# Point defects in crystals that contain titanium, calculated defect formation energy and outward shift of the neighbours

The table below lists the defect formation energy and outward shift of the neighbours of 16 point defects in crystals that contain titanium, as calculated with SevenNet-l3i5 in SevenNet 0.13.0.

```
crystal    crystal structure                                                                 defect  defect formation energy (eV)  mean outward shift of neighbours (Å)
TiNbSi4                 Amm2                             Si vacancy (site 2 of 4), cell of 29 atoms                         0.978                                -0.057
Ti2CN                  P-3m1                              C vacancy (site 2 of 2), cell of 47 atoms                         0.910                                 0.105
TiSi2                   Fddd  Ti vacancy, +2.4% biaxial strain in the (001) plane, cell of 35 atoms                         1.716                                -0.054
Ti3SnSe8                   –     Sn-on-Se antisite (next to 1 Sn and 2 Ti), sheet, cell of 36 atoms                         0.718                                 0.167
TiMo7N8                 P3m1                      Ti-on-Mo antisite (site 1 of 3), cell of 32 atoms                        -2.489                                -0.019
ZrTi3Si8                  Cm                             Si vacancy (site 4 of 6), cell of 23 atoms                         1.496                                 0.002
Ti3Be2Ga               P-3m1      Be-on-Ti antisite (next to 6 Be, 2 Ga and 6 Ti), cell of 36 atoms                         0.820                                -0.075
TiCo6Mo                P-6m2                             Co vacancy (site 1 of 2), cell of 23 atoms                         1.263                                -0.033
Mg2TiO4                 Imma                    O vacancy (next to 3 Mg and 1 Ti), cell of 27 atoms                         6.007                                 0.234
TiCuW                   P3m1                                     Cu-on-W antisite, cell of 27 atoms                         0.085                                -0.017
Hf4TiN5               I4/mmm                             Hf vacancy (site 2 of 2), cell of 49 atoms                         2.365                                 0.101
Hf3TiC4                 Cmmm                             Hf vacancy (site 1 of 2), cell of 31 atoms                         8.164                                 0.094
Ti2NbCN2                Amm2              N-on-C antisite (next to 2 Nb and 4 Ti), cell of 24 atoms                        -1.313                                 0.012
Ba2TiSnO6               Amm2                                           Ba vacancy, cell of 29 atoms                         8.335                                 0.066
Hf3TiO8                I-42m                              O vacancy (4-fold site), cell of 23 atoms                         5.702                                -0.103
Ti3PtSi4                  Pm                             Ti vacancy (site 2 of 3), cell of 31 atoms                         2.257                                -0.063
```

The values of the outward shift of the neighbours and of the defect formation energy show no evident relation to each other in this table.